Crystals of four elements: mean nearest-neighbour distance, density and effective hole mass

The mean nearest-neighbour distance, density and effective hole mass shown below were computed for 12 crystals of four elements using r2SCAN in VASP 6.6.1.

\begin{tabular}{lrrrr}
\hline
crystal & structure & mean nearest-neighbour distance (Å) & density (g/cm³) & hole mass (mₑ) \\
\hline
MgCdHgTe3 & C222 & 2.8176 & 5.723 & 0.226 \\
AlGa3In2P6 & Cm & 2.4043 & 4.411 & 0.249 \\
Al2GaB2As5 & Imm2 & 2.2888 & 4.559 & 0.250 \\
K2AuSbCl6 & Fm-3m & 2.8573 & 3.424 & 0.287 \\
Al2BAsP2 & I-4m2 & 2.2362 & 3.087 & 0.303 \\
Cs2SnPbF6 & P4/mmm & 2.5700 & 5.351 & 0.308 \\
La2HfN2O2 & P-6m2 & 2.2721 & 7.630 & 0.648 \\
La2ScAl3O9 & Cmmm & 2.0008 & 5.848 & 0.858 \\
LuScTi2O7 & C2/c & 1.8876 & 4.701 & 1.439 \\
LaSc2AlO6 & Pmn2\_1 & 1.9509 & 4.860 & 1.566 \\
Ba3SrNb2O9 & P6\_3/mmc & 2.1584 & 5.518 & 2.497 \\
AlAuPt2F12 & P-1 & 1.8986 & 6.657 & 3.678 \\
\hline
\end{tabular}

Among these crystals, AlAuPt2F12 has the largest effective hole mass, at 3.678 mₑ, while MgCdHgTe3 has the smallest, at 0.226 mₑ. In most cases, a crystal with a larger effective hole mass than another has a smaller mean nearest-neighbour distance. An example of an exception is provided by K2AuSbCl6 and AlGa3In2P6. The effective hole mass is larger for K2AuSbCl6 (0.287 mₑ) than for AlGa3In2P6 (0.249 mₑ), but the mean nearest-neighbour distance is larger for K2AuSbCl6, at 2.8573 Å against 2.4043 Å. The comparison of Cs2SnPbF6 with Al2GaB2As5 gives a further case of this kind. With an effective hole mass of 0.308 mₑ, Cs2SnPbF6 lies above Al2GaB2As5 at 0.250 mₑ, and still its mean nearest-neighbour distance (2.5700 Å) is larger than that of Al2GaB2As5 (2.2888 Å).